I calculated the distance to the site's neighbours and change in volume per atom of 18 point defects in crystals that contain ruthenium with r2SCAN+rVV10, using the unnamed code, and the values are collected below.

| crystal | crystal structure | defect | mean distance to neighbours (Å) | change in volume (%) |
|---|---|---|---|---|
| RuO2 | Pa-3 | N-doped, cell of 48 atoms | 1.918 | 0.11 |
| BaRuO3 | P6_3/mmc | Fe-doped, cell of 30 atoms | 2.020 | 0.72 |
| Sr2RuO4 | I4/mmm | Bi-doped, cell of 35 atoms | 2.090 | 3.97 |
| Ru2B3 | P6_3/mmc | Fe-doped, cell of 40 atoms | 2.114 | −0.98 |
| RuP2 | Pnnm | Co-doped, cell of 24 atoms | 2.300 | −1.14 |
| RuS2 | Pa-3 | I-doped, cell of 48 atoms | 2.488 | 1.66 |
| NiIr2RuSi8 | Cmmm | Zn-doped, cell of 24 atoms | 2.505 | 0.73 |
| TiRu | CsCl type | Mn-doped, cell of 32 atoms | 2.610 | −0.57 |
| NiRuSi2 | P2_1 | 12.5% Ir | 2.642 | 0.15 |
| Ru | fcc | Ni-doped, cell of 27 atoms | 2.668 | −0.70 |
| VRu | CsCl type | W-doped, cell of 32 atoms | 2.725 | 1.01 |
| NiRuSiGe | P2_1 | 25% Au | 2.734 | 3.03 |
| RuMo | WC type | Nb-doped, cell of 36 atoms | 2.762 | 0.44 |
| AlRu | CsCl type | Pb-doped, cell of 32 atoms | 2.784 | 2.54 |
| ZrRu | CsCl type | Mn-doped, cell of 32 atoms | 2.827 | −1.06 |
| Ba3NaRu2O9 | P6_3/mmc | La-doped, cell of 30 atoms | 2.869 | −3.07 |
| TaAlCoRu | P4mm | Au-doped, cell of 32 atoms | 2.871 | 0.92 |
| Mg3Sc2Ru | P4/mmm | Li-doped, cell of 54 atoms | 3.124 | −0.01 |

At the top of the range in change in volume per atom is Bi-doped Sr2RuO4 with 3.97 %, at the bottom La-doped Ba3NaRu2O9 with −3.07 %. There is no clear pattern connecting the change in volume per atom with the distance to the site's neighbours in these data.